This table collects density of states near the Fermi level, change in volume per atom and distance to the site's neighbours for 9 point defects in crystals that contain tantalum, all obtained from r2SCAN calculations in VASP.

```
crystal,crystal structure,defect,DOS within 0.4 eV of the Fermi level (states/eV per atom),change in volume (%),mean distance to neighbours (Å)
ScTaN2,P6_3/mmc,"P-doped, cell of 32 atoms",0.044,3.5,2.36
TaNb2N3,Pmn2_1,16.7% S,0.188,7.0,2.38
TiTa2Nb3N6,P3m1,4.17% Cl,0.214,1.8,2.35
TaMoN2,P-3m1,25% C,0.311,1.6,2.21
TaNb4N5,Amm2,20% C,0.328,1.1,2.24
TaWN2,Pmm2,6.25% O,0.368,0.8,2.29
TaC,NiAs type,"Mo-doped, cell of 36 atoms",0.372,-0.5,2.28
TaInSe2,P-6m2,11.1% Ga,0.419,-0.4,3.29
TaW,Cmmm,25% Mo,0.700,-0.2,2.80
```

Of all entries, TaW with 25% Mo has the highest density of states near the Fermi level (0.700 states/eV per atom). The lowest belongs to P-doped ScTaN2 (0.044 states/eV per atom). Crystals with a higher density of states near the Fermi level mostly have a smaller change in volume per atom. The tendency does not hold for TaW with 25% Mo and Mo-doped TaC. Although TaW with 25% Mo has the higher density of states near the Fermi level, 0.700 states/eV per atom against 0.372 states/eV per atom, its change in volume per atom of -0.2 % is larger than the -0.5 % of Mo-doped TaC.